Calculated gap between filled and empty levels and maximum atomic spin moment of point defects in crystals that contain oxygen

Each of the 9 point defects in crystals that contain oxygen in the table has its gap between filled and empty levels and maximum atomic spin moment from a calculation with DD-RSH-CAM, run in the unnamed plane-wave code. The crystal structures had been relaxed with r2SCAN before these calculations.

```
crystal  crystal structure                                      defect  gap between filled and empty levels (eV)  max. spin moment of an atom (μB)
LaNbO4              I4_1/a                  Re-doped, cell of 48 atoms                                       4.1                             1.035
LuVO4               I4_1/a  close pair of Se dopants, cell of 24 atoms                                       3.3                             0.831
Cd2SnO4               Pbam                  Ag-doped, cell of 28 atoms                                       3.2                             0.543
YGaO3               P6_3cm                  Zn-doped, cell of 30 atoms                                       2.1                             0.255
LaGaO3                R-3c                  Pb-doped, cell of 40 atoms                                       1.8                             0.229
SiO2                 I-42d                  Bi-doped, cell of 48 atoms                                       4.8                             0.207
Al2O3                 C2/m                  Pb-doped, cell of 40 atoms                                       3.1                             0.205
HfNb3O6                R-3                  La-doped, cell of 40 atoms                                       1.0                             0.176
TaInO4                P2/c                                     3.12% H                                       1.5                             0.147
```

There is a tendency for the maximum atomic spin moment to be larger in crystals whose gap between filled and empty levels is larger. Compare Bi-doped SiO2 with Ag-doped Cd2SnO4: a larger gap between filled and empty levels for Bi-doped SiO2 (4.8 eV against 3.2 eV) comes with a smaller maximum atomic spin moment (0.207 μB against 0.543 μB). Bi-doped SiO2 has the largest gap between filled and empty levels in the table, 4.8 eV, and La-doped HfNb3O6 has the smallest, at 1.0 eV.